Mean nearest-neighbour distance and surface energy for a set of films that contain iodine

The table covers 10 films that contain iodine. Their mean nearest-neighbour distance and surface energy were not measured but calculated, using PBE as implemented in Quantum ESPRESSO.

| crystal | crystal structure | film | mean nearest-neighbour distance (Å) | surface energy (J/m²) |
|---|---|---|---|---|
| K3I2Br(10-10) | P-3m1 | 17.2 Å | 3.3725 | 0.23 |
| Ca2PI(11-20) | R-3m | 4.3 Å | 2.8091 | 0.56 |
| AlCu2IN2(100) | I-4m2 | 7.6 Å | 2.0225 | 0.02 |
| MgHf2IN3(110) | P4/mmm | 9.0 Å | 2.2720 | 0.48 |
| Ag2IBr(100) | P4/nmm | 4.3 Å | 2.7159 | 0.01 |
| PdPtSbI(11-20) | P3m1 | 6.3 Å | 2.6935 | 0.32 |
| Cu2ICl(010) | Pmc2_1 | 14.0 Å | 2.3988 | -0.04 |
| LiPbIO(010) | C2/m | 4.1 Å | 2.1126 | 0.18 |
| LiI(110) | rock salt | 10.6 Å | 2.8607 | 0.18 |
| CsTlICl(110) | P4mm | 10.5 Å | 3.2129 | 0.07 |

Ca2PI(11-20) came out with the highest surface energy (0.56 J/m²), while Cu2ICl(010) had the lowest (-0.04 J/m²). The table showed no evident trend linking the mean nearest-neighbour distance to the surface energy. Ca2PI(11-20) and LiI(110) showed that a similar mean nearest-neighbour distance (2.8091 Å against 2.8607 Å) need not mean a similar surface energy: they had 0.56 J/m² and 0.18 J/m².